Band gaps of crystals that contain magnesium

For 12 crystals that contain magnesium, the band gaps given here were calculated with MGGAC, using VASP. The calculations start from structures that had already been relaxed at the r2SCAN level. Unlike the other columns, the mean atomic mass is obtained from the formula alone and not from the calculations.

| crystal | structure | band gap (eV) | mean atomic mass (u) |
|---|---|---|---|
| MgC2 | P4_2/mnm | 3.25 | 16.11 |
| Mg2VO3 | Immm | 2.44 | 24.59 |
| MgTiN2 | R-3m | 0.89 | 25.05 |
| Mg2NbO3 | Immm | 0.00 | 31.59 |
| Mg2SnO4 | Pbam | 4.19 | 33.05 |
| MgZrN2 | R-3m | 1.67 | 35.89 |
| Mg2Ge | antifluorite | 0.89 | 40.41 |
| MgIn2O4 | spinel | 2.92 | 45.42 |
| Mg2TaO3 | Immm | 0.00 | 46.26 |
| Mg4BeSe5 | I-4 | 4.25 | 50.11 |
| MgCd2Se3 | P3m1 | 2.22 | 81.01 |
| MgNi2Te3 | P6_322 | 0.00 | 87.42 |

The mean atomic mass does not appear to follow the band gap in any systematic way for the crystals listed here.